## Crystals of space group Pmmm and their density and mean nearest-neighbour distance

The table below holds 18 crystals of space group Pmmm. Its columns give the density and mean nearest-neighbour distance. The values come from calculations with SevenNet-0 in SevenNet. The mean atomic mass follows from the formula, not from the calculations.

```
crystal        mean atomic mass (u)  density (g/cm³)  mean nearest-neighbour distance (Å)
Si3GeO8                        23.7            4.665                                 1.80
ZrNbO4                         41.4            5.353                                 2.07
HfGe3F10                       41.9            5.640                                 2.25
BaSrTiSnO6                     48.8            6.002                                 2.17
Ti2TaNbB8                      38.0            7.075                                 1.98
AlRhMo                         75.3            7.116                                 2.56
TiTaAl2                        70.7            7.131                                 2.79
Nb4CO3                         54.0            7.748                                 2.19
Pb4Te3Se                      161.3            7.853                                 3.21
MnFe2Ni                        56.3            7.918                                 2.48
InCuAgRh                       97.3            9.957                                 2.78
MnFe4Pd2Pt                     85.8           10.959                                 2.55
TiTaCo2Rh2Ru2                  94.3           11.395                                 2.66
InCuAgPt                      120.3           12.085                                 2.83
MnFePdPt                      103.1           12.414                                 2.66
FeNiPdPt                      104.0           12.748                                 2.64
MnNiPtRu                      102.4           12.901                                 2.58
CoNiPtRu                      103.4           13.395                                 2.61
```

Of all crystals in the table, Pb4Te3Se has the largest mean nearest-neighbour distance, at 3.21 Å. The smallest mean nearest-neighbour distance belongs to Si3GeO8, at 1.80 Å. Crystals with a larger mean nearest-neighbour distance mostly have a higher mean atomic mass as well. This is a tendency, not a strict rule. An exception appears with TiTaAl2 and MnNiPtRu. Of the two, TiTaAl2 has the larger mean nearest-neighbour distance: 2.79 Å versus 2.58 Å. Its mean atomic mass, however, is lower: 70.7 u versus 102.4 u.